**Calculated minimum optical phonon frequency, elastic constant C12, lattice parameter a and elastic constant C11 for crystals with the Heusler structure**

We consider 16 crystals with the Heusler structure. Their minimum optical phonon frequency, elastic constant C12, lattice parameter a and elastic constant C11 were computed in LAMMPS at the EAM level and are listed below.

```
crystal  min. optical phonon at Γ (cm⁻¹)  C12 (GPa)  a (Å)  C11 (GPa)
Al2NiPt                              128        126  6.038       82.6
CuAgPt2                              106        155  6.129       84.4
Al2CoPt                              129        133  6.032       86.6
ZrAlCu2                              157         98  6.247       86.9
CoAg2Pb                              106         97  6.699       94.5
CoCuAg2                              145        125  6.144      106.5
CuAgPd2                              139        150  6.198      128.4
FeCoNi2                              215        140  5.653      132.5
AgAuPd2                              113        156  6.351      143.3
FeCoPd2                              164        167  5.940      169.0
FePd2Pt                              150        194  6.029      174.2
Fe2CoNi                              214        146  5.680      177.8
Ta2CoMo                              122        158  6.326      202.7
FeNi2Pt                              189        191  5.690      235.4
TiTaMo2                              151        159  6.415      296.0
TaWMo2                               160        182  6.385      396.6
```

- The elastic constant C11 spans a range from 82.6 GPa for Al2NiPt to 396.6 GPa for TaWMo2.
- The elastic constant C11 and the elastic constant C12 tend to rise together. Where the elastic constant C11 is higher, the elastic constant C12 is mostly higher too.
- CoCuAg2 is an exception. Its elastic constant C11 is higher than that of CuAgPt2 (106.5 GPa against 84.4 GPa). Yet its elastic constant C12, 125 GPa, is lower than that of CuAgPt2, 155 GPa.
- The 3 crystals that contain molybdenum have a mean elastic constant C11 of 298.4 GPa. For the others, the mean is 130.9 GPa.